### Worked example: volume per atom and density of crystals that contain antimony

In the table that follows, each of 10 crystals that contain antimony is listed with its volume per atom and density, as calculated in GPAW with RPBE.

```
crystal        structure  volume per atom (Å³)  density (g/cm³)
Ag2AuSb             P3m1                 21.15            10.49
Ga2BSbP2            P3m1                 21.16             4.37
PtSb           NiAs type                 21.79            12.07
AlGa2Sb2N          I-4m2                 23.54             4.98
Al3GaSb2As2         Fmm2                 27.46             4.11
AlInSbAs              Pm                 30.41             4.62
GaSb         zinc blende                 30.92             5.14
AlGa2Sb3           I-4m2                 30.93             4.76
In2SbP              P3m1                 32.02             4.96
GaInSb2             P3m1                 34.26             5.19
```

No clear connection between the volume per atom and the density can be read from these values. Density is the mean atomic mass divided by the volume per atom. With the mass in u and the volume in Å³, multiplying this ratio by 1.6605 gives the density in g/cm³.